**Crystals that contain calcium: calculated band gap and mean nearest-neighbour distance**

Using PBEsol in the unnamed plane-wave code, we calculated the band gap and mean nearest-neighbour distance of 7 crystals that contain calcium, which the table below summarizes. The mean atomic mass follows from the formula alone and does not depend on the calculations.

<table>
<tr><th>crystal</th><th>structure</th><th>band gap (eV)</th><th>mean nearest-neighbour distance (Å)</th><th>mean atomic mass (u)</th></tr>
<tr><td>Ca2HfVO6</td><td>P4/mmm</td><td>0.0</td><td>2.071</td><td>41</td></tr>
<tr><td>CaCdAsH</td><td>P4/mmm</td><td>0.0</td><td>2.432</td><td>57</td></tr>
<tr><td>Ca4AlGa3Si4H4</td><td>P3m1</td><td>0.0</td><td>2.070</td><td>32</td></tr>
<tr><td>CaMg2Sb2</td><td>P-3m1</td><td>0.7</td><td>2.917</td><td>66</td></tr>
<tr><td>CaAl4As4Se</td><td>R3m</td><td>1.1</td><td>2.487</td><td>53</td></tr>
<tr><td>CaCr2O4</td><td>I4_1/amd</td><td>1.4</td><td>2.005</td><td>30</td></tr>
<tr><td>CaSnO2</td><td>P4mm</td><td>1.5</td><td>2.191</td><td>48</td></tr>
</table>

Across these crystals, the band gap does not follow the mean atomic mass in any clear way.